The volume per atom, formation energy and density of crystals of space group P3m1 that contain selenium

The table below lists the calculated volume per atom, formation energy and density of 12 crystals of space group P3m1 that contain selenium, obtained with LDA in CP2K 2026.2. The mean atomic mass is included for reference. It follows from the formula and is not an outcome of the calculations.

```
crystal      volume per atom (Å³)  formation energy (eV/atom)  density (g/cm³)  mean atomic mass (u)
Zn4TeSe3                    23.17                       -0.59              5.6                    78
GeSnSeS                     23.49                       -0.28              5.3                    76
GaTlSeS                     24.57                       -0.38              6.5                    96
Zn3HgTe2Se2                 26.06                       -0.40              6.5                   101
Ga3In5Se8                   26.45                       -0.50              5.6                    88
InAgSe2                     26.93                       -0.29              5.9                    95
MgCdHgSe3                   27.19                       -0.63              5.8                    96
Cd4HgSe5                    27.68                       -0.46              6.3                   105
Cd4TeSe3                    29.02                       -0.47              5.8                   102
Hg4TeSe3                    29.56                       -0.17              8.2                   146
Sb6Te5Se                    30.19                       -0.12              6.6                   121
Cd2TeSe                     30.50                       -0.43              5.9                   108
```

At one end of the range sits Cd2TeSe, with a volume per atom of 30.50 Å³. At the other end is Zn4TeSe3, with 23.17 Å³. There is a general trend for the volume per atom to be larger where the mean atomic mass is higher. GaTlSeS does not fit this tendency: its mean atomic mass is higher than that of Ga3In5Se8 (96 u against 88 u), yet its volume per atom is smaller (24.57 Å³ against 26.45 Å³). Likewise, the mean atomic mass of Zn3HgTe2Se2 (101 u) is higher than that of InAgSe2 (95 u), even though the volume per atom of Zn3HgTe2Se2 is smaller: 26.06 Å³ against 26.93 Å³.